Effective electron mass, formation energy and lattice parameter a of crystals of space group Fm-3m that contain oxygen

In the table that follows, each of 8 crystals of space group Fm-3m that contain oxygen is listed with its effective electron mass, formation energy and lattice parameter a, as calculated in VASP with r2SCAN.

```
crystal    electron mass (mₑ)  formation energy (eV/atom)  a (Å)
ZrTiGe2O6                 0.3                      -2.172  7.961
Ca2SnPbO6                 0.2                      -2.009  8.218
KYSn2O6                   0.2                      -2.166  8.054
KLaTi2O6                  0.6                      -3.348  7.811
HfTiGe2O6                 0.3                      -2.236  7.918
AlPb2BiO6                 0.2                      -1.596  7.999
Na2NbBiO6                 0.3                      -1.959  8.058
Ca2ZrTiO6                 0.6                      -3.436  7.969
```

As a rule, though not without exceptions, a larger lattice parameter a goes together with a higher formation energy in this table. A case that runs against it is Ca2SnPbO6, whose lattice parameter a of 8.218 Å exceeds the 7.999 Å of AlPb2BiO6, while its formation energy of -2.009 eV/atom is lower than the value for AlPb2BiO6, -1.596 eV/atom. For the 4 crystals that contain titanium, the lattice parameter a averages 7.915 Å, whereas the remaining crystals have a mean of 8.082 Å.